I calculated the minimum optical phonon frequency, elastic constant C33 and Poisson's ratio of 12 crystals that contain oxygen with r2SCAN. The program used was VASP. The results are collected in the table.

| crystal | structure | min. optical phonon at Γ (cm⁻¹) | C33 (GPa) | Poisson's ratio |
|---|---|---|---|---|
| BPO4 | I-4 | 237.3 | 177.8 | 0.1176 |
| AlCuO2 | R-3m | 160.1 | 607.3 | 0.2965 |
| TiO2 | I4_1/amd | 153.1 | 208.4 | 0.3555 |
| CaHgO2 | R-3m | 115.5 | 263.6 | 0.4021 |
| La2O3 | P-3m1 | 103.0 | 135.2 | 0.3546 |
| GaAgO2 | R-3m | 85.5 | 450.9 | 0.3592 |
| AlBiO3 | R3c | 79.7 | 247.7 | 0.2655 |
| TaPbAsO6 | P312 | 56.5 | 120.8 | 0.3166 |
| AgBiO2 | R-3m | 32.4 | 205.6 | 0.4100 |
| CdO | P4_2/mnm | 30.6 | 164.3 | 0.4372 |
| Bi2SeO2 | I4/mmm | 20.4 | 128.2 | 0.3606 |
| MgHfO3 | R3m | -71.2 | 201.3 | 0.4148 |

The highest minimum optical phonon frequency in the table belongs to BPO4 (237.3 cm⁻¹). The lowest minimum optical phonon frequency belongs to MgHfO3 (-71.2 cm⁻¹). The Poisson's ratio and the minimum optical phonon frequency seem to move in opposite directions. There may be exceptions to this.

The trend does not hold for TiO2 and AlBiO3. TiO2 has a Poisson's ratio of 0.3555, while AlBiO3 has 0.2655. However, TiO2 has a minimum optical phonon frequency of 153.1 cm⁻¹, which is higher than the 79.7 cm⁻¹ of AlBiO3. CaHgO2 and TaPbAsO6 are another exception. CaHgO2 has the higher Poisson's ratio, with 0.4021 against 0.3166. Still, its minimum optical phonon frequency of 115.5 cm⁻¹ is higher than the 56.5 cm⁻¹ of TaPbAsO6. Compare TiO2 and Bi2SeO2. Their Poisson's ratio is almost the same, 0.3555 and 0.3606. Their minimum optical phonon frequency is not, with 153.1 cm⁻¹ for TiO2 and 20.4 cm⁻¹ for Bi2SeO2.

The table lists the phonon frequencies. Imaginary frequencies are written in it as negative values. Such a frequency shows that the structure is not stable in this form.